The table below lists the ionisation energy, minimum direct gap and electron affinity of 8 films that contain selenium, all calculated with r2SCAN+D3(BJ) in VASP. The structures were not relaxed with the same method: that step was done earlier with r2SCAN.

| crystal | crystal structure | film | ionisation energy (eV) | minimum direct gap (eV) | electron affinity (eV) |
|---|---|---|---|---|---|
| SnSeS(110) | Imma | 10.6 Å | 6.05 | 0.9 | 5.2 |
| MgHgSe2(11-20) | R3m | 10.7 Å | 5.93 | 1.5 | 4.4 |
| ZnHgSeS(11-20) | R3m | 8.1 Å | 5.91 | 1.5 | 4.4 |
| Cd3Se2S(100) | I-4m2 | 8.6 Å | 6.04 | 1.8 | 4.2 |
| Zn3TeSeS(100) | Imm2 | 8.1 Å | 5.54 | 2.0 | 3.5 |
| BiSeI(010) | Pnma | 8.5 Å | 6.13 | 2.2 | 3.9 |
| Zn2TeSe(11-20) | P3m1 | 8.4 Å | 5.78 | 2.4 | 3.4 |
| Mg3HgSe2S2(11-20) | P3m1 | 4.1 Å | 6.31 | 3.0 | 3.3 |

The highest ionisation energy in the table is that of Mg3HgSe2S2(11-20), at 6.31 eV. At the other end stands Zn3TeSeS(100), with 5.54 eV. For this set, the ionisation energy and the minimum direct gap appear to be unrelated. A mean ionisation energy of 5.74 eV is found for the 3 crystals that contain zinc, and one of 6.09 eV for the rest.